The table lists distance to the site's neighbours and density of states near the Fermi level for 16 point defects in crystals that contain palladium. All values were calculated with r2SCAN in the unnamed plane-wave code.

| crystal | crystal structure | defect | mean distance to neighbours (Å) | DOS within 0.4 eV of the Fermi level (states/eV per atom) |
|---|---|---|---|---|
| Pd | fcc | 3.7% Ta | 2.7306 | 1.37 |
| V3Pd | Pm-3n | 4.17% Mo | 2.7990 | 1.26 |
| CuPd | CsCl type | 6.25% Pt | 2.6504 | 0.93 |
| Ni4PdPt2 | R3m | 25% Al | 2.6186 | 0.74 |
| PdSe2 | Pa-3 | Sb-doped, cell of 24 atoms | 2.6322 | 0.53 |
| PdTe2 | CdI2 type | 16.7% I | 2.8406 | 0.52 |
| LaPd2Ge2 | I4/mmm | Zr-doped, cell of 25 atoms | 3.2765 | 0.50 |
| ZrPd7As2 | I4/mmm | W-doped, cell of 50 atoms | 2.7752 | 0.49 |
| ThPd2Si2 | I4/mmm | Ni-doped, cell of 25 atoms | 2.3812 | 0.46 |
| CuPd2Sn | Pmmm | 12.5% Au | 2.8578 | 0.44 |
| PdBi2 | C2/m | 4.17% Sn | 2.8129 | 0.41 |
| TaPd3 | I4/mmm | Pt-doped, cell of 36 atoms | 2.7829 | 0.37 |
| Au2PdSn3 | R-3c | 8.33% Ga | 2.7101 | 0.35 |
| Ni3PdSi4 | Pm | 16.7% Zn | 2.6126 | 0.32 |
| Cd3Pd | Cu3Au type | Pt-doped, cell of 32 atoms | 2.9666 | 0.31 |
| PdGe | Pnma | 25% Si | 2.6174 | 0.28 |

The density of states near the Fermi level spans from 0.28 states/eV per atom for PdGe with 25% Si to 1.37 states/eV per atom for Pd with 3.7% Ta. Knowing the distance to the site's neighbours of a crystal here says little about its density of states near the Fermi level. V3Pd with 4.17% Mo and W-doped ZrPd7As2 match closely in distance to the site's neighbours (2.7990 Å, 2.7752 Å). They part clearly in density of states near the Fermi level (1.26 states/eV per atom, 0.49 states/eV per atom).